# Progress table: longitudinal speed of sound, Young's modulus and mean nearest-neighbour distance of crystals of space group Pm-3m

The table below lists the longitudinal speed of sound, Young's modulus and mean nearest-neighbour distance I have calculated so far for 11 crystals of space group Pm-3m, using PET-MAD-S 1.6 in UPET 0.3.1.

| crystal | longitudinal speed of sound (km/s) | Young's modulus (GPa) | mean nearest-neighbour distance (Å) |
|---|---|---|---|
| La4Mg3InAg8 | 2.99 | 9.8 | 3.1192 |
| Ca4S3O | 6.96 | 114.8 | 2.7699 |
| Mg3GaAs | 4.45 | 39.9 | 2.7013 |
| Ge | 4.39 | 96.1 | 2.6746 |
| Mg3GaP | 5.33 | 52.8 | 2.6208 |
| Na4BrF3 | 4.69 | 51.6 | 2.5602 |
| Mg3GaN | 6.43 | 120.6 | 2.3068 |
| Sc4CN3 | 9.51 | 349.8 | 2.2623 |
| ScZn3B | 4.18 | 21.1 | 2.2578 |
| Ta3VC4 | 6.05 | 381.6 | 2.2008 |
| Sc3AlN4 | 10.23 | 408.6 | 2.2005 |

Among these results, La4Mg3InAg8 has the lowest longitudinal speed of sound (2.99 km/s) and Sc3AlN4 the highest longitudinal speed of sound (10.23 km/s). Broadly, a crystal with a higher longitudinal speed of sound also has a higher Young's modulus in these results. I note an exception in Ca4S3O compared with Ta3VC4: its longitudinal speed of sound is higher (6.96 km/s versus 6.05 km/s), while its Young's modulus is lower (114.8 GPa versus 381.6 GPa). For the 3 entries that contain nitrogen, I get a mean longitudinal speed of sound of 8.72 km/s. The other crystals give a mean of 4.88 km/s. Down the group, the longitudinal speed of sound goes down at every step: Mg3GaN 6.43 km/s, Mg3GaP 5.33 km/s, Mg3GaAs 4.45 km/s.